The table lists surface energy and mean nearest-neighbour distance for 12 films with (110) faces. All values were calculated with PET-OMat-S in UPET 0.3.1.

```
crystal	crystal structure	film	surface energy (J/m²)	mean nearest-neighbour distance (Å)
Fe(110)	bcc	11.8 Å	2.6	2.455
Fe3Ni2(110)	C2/m	3.8 Å	2.5	2.331
HfRu(110)	CsCl type	13.6 Å	2.2	2.753
Al2CoRu(110)	Heusler	4.2 Å	2.2	2.525
Al2CoIr(110)	Heusler	8.3 Å	1.9	2.508
ZnO(110)	rock salt	10.7 Å	1.4	2.097
Sc5As4Se(110)	I4/m	6.0 Å	1.1	2.620
ScS(110)	rock salt	10.9 Å	0.9	2.548
AgAu(110)	P4/mmm	10.3 Å	0.8	2.899
LuSe(110)	rock salt	11.9 Å	0.6	2.790
AlSb(110)	zinc blende	19.6 Å	0.5	2.687
LiPb(110)	CsCl type	12.4 Å	0.4	3.071
```

Sort the rows by mean nearest-neighbour distance, and the surface energy mostly falls. Compare HfRu(110) with ScS(110). The mean nearest-neighbour distance is 2.753 Å for HfRu(110) and 2.548 Å for ScS(110). The surface energy is 2.2 J/m² and 0.9 J/m². So HfRu(110) has the larger mean nearest-neighbour distance and yet the higher surface energy. Here too the tendency fails. The mean nearest-neighbour distance of Al2CoRu(110) (2.525 Å) is larger than that of ZnO(110) (2.097 Å), but the surface energy of Al2CoRu(110) (2.2 J/m²) is higher than that of ZnO(110) (1.4 J/m²). No crystal in the table exceeds LiPb(110) in mean nearest-neighbour distance, at 3.071 Å. None falls below ZnO(110), at 2.097 Å. HfRu(110) and LuSe(110) match in mean nearest-neighbour distance (2.753 Å, 2.790 Å) but not in surface energy (2.2 J/m², 0.6 J/m²).